The table lists the elastic constant C12 and lattice parameter c of 9 crystals of space group P-6m2 that contain sulfur, calculated with rev-vdW-DF2 in CP2K.

```
crystal    C12 (GPa)  c (Å)
Al2SeS            27  16.08
TaWSe2S2          50  12.69
TaMoSe2S2         52  12.60
ReSeS             31  12.55
WMoS4             56  12.32
TaWS4             63  12.31
TaMoS4            66  12.19
HfMoS4            71  12.13
MoSnS4            53  12.04
```

Crystals with a higher elastic constant C12 tend to have a smaller lattice parameter c. Exceptions exist. One is TaWS4, whose elastic constant C12 of 63 GPa is higher than the 53 GPa of MoSnS4, while its lattice parameter c of 12.31 Å is larger than the 12.04 Å of MoSnS4. Values of elastic constant C12 range from 27 GPa for Al2SeS to 71 GPa for HfMoS4.